**Computed surface energy, work function and density of states near the Fermi level of selected films that contain tungsten**

We computed the surface energy, work function and density of states near the Fermi level of 13 films that contain tungsten with PBEsol in GPAW 26.7.0. The values are listed below.

\begin{tabular}{lrrrrr}
\hline
crystal & crystal structure & film & surface energy (J/m²) & work function (eV) & DOS within 0.2 eV of the Fermi level (states/eV per atom) \\
\hline
NbW(010) & Cmmm & 13.5 Å & 2.94 & 4.68 & 0.778 \\
WAs2(100) & C2/m & 7.9 Å & 1.39 & 4.67 & 0.638 \\
WMo(010) & Imma & 4.4 Å & 3.22 & 4.60 & 1.017 \\
WMo2(001) & Cmcm & 4.4 Å & 3.14 & 4.56 & 1.001 \\
WMoSi4(010) & Cmmm & 15.6 Å & 2.72 & 4.49 & 0.317 \\
VWCN(11-20) & R3m & 6.0 Å & 2.39 & 4.44 & 0.517 \\
WSiGe(001) & Cmcm & 6.9 Å & 2.17 & 4.44 & 0.665 \\
W4Mo(100) & C2/m & 12.9 Å & 3.80 & 4.42 & 0.715 \\
W2Mo(10-10) & CdI2 type & 11.6 Å & 3.72 & 4.39 & 0.669 \\
CoWP(001) & Pnma & 6.7 Å & 2.86 & 4.35 & 0.707 \\
NbWGe4(100) & C2/m & 12.5 Å & 1.65 & 4.26 & 0.593 \\
W3Mo2(100) & C2/m & 10.6 Å & 3.75 & 4.22 & 0.712 \\
Ti2TaWN2(110) & P4mm & 4.3 Å & 1.75 & 3.91 & 0.759 \\
\hline
\end{tabular}

No clear trend links the density of states near the Fermi level to the work function in this table. Among the crystals in the table, NbW(010) has the largest work function (4.68 eV) and Ti2TaWN2(110) has the smallest work function (3.91 eV).